# Density and mean nearest-neighbour distance computed for crystals that contain tungsten

Listed below are the density and mean nearest-neighbour distance of 8 crystals that contain tungsten, as calculated using PBE and the VASP 6.6.1 code. The values of the mean atomic mass derive from the formula of each crystal, not from the calculations. Volumes obtained with PBE tend to exceed measured ones slightly, so the corresponding densities are expected to be somewhat low.

| crystal | structure | mean atomic mass (u) | density (g/cm³) | mean nearest-neighbour distance (Å) |
|---|---|---|---|---|
| Hf2WSiO8 | I-4m2 | 58.1 | 8.0 | 1.8329 |
| Co2W2CS | Pmn2_1 | 88.3 | 12.7 | 2.0312 |
| HfWSi2O8 | Pm | 45.5 | 7.6 | 1.8771 |
| W3MoSi7Ge | Amm2 | 76.4 | 9.1 | 2.6117 |
| Co3W | Cu3Au type | 90.2 | 12.9 | 2.5413 |
| TlW3O9 | P6mm | 69.2 | 8.0 | 2.0159 |
| TiTa4WC6 | C2/m | 85.6 | 13.0 | 2.2063 |
| Hf3WO8 | Cmmm | 70.6 | 9.4 | 2.0546 |

The largest mean nearest-neighbour distance in the table is that of W3MoSi7Ge, at 2.6117 Å, whereas Hf2WSiO8, at 1.8329 Å, has the smallest. In general, a larger mean nearest-neighbour distance is accompanied by a higher mean atomic mass. An exception is W3MoSi7Ge: its mean nearest-neighbour distance (2.6117 Å) is larger than that of Co2W2CS (2.0312 Å), yet its mean atomic mass (76.4 u) is lower than that of Co2W2CS (88.3 u).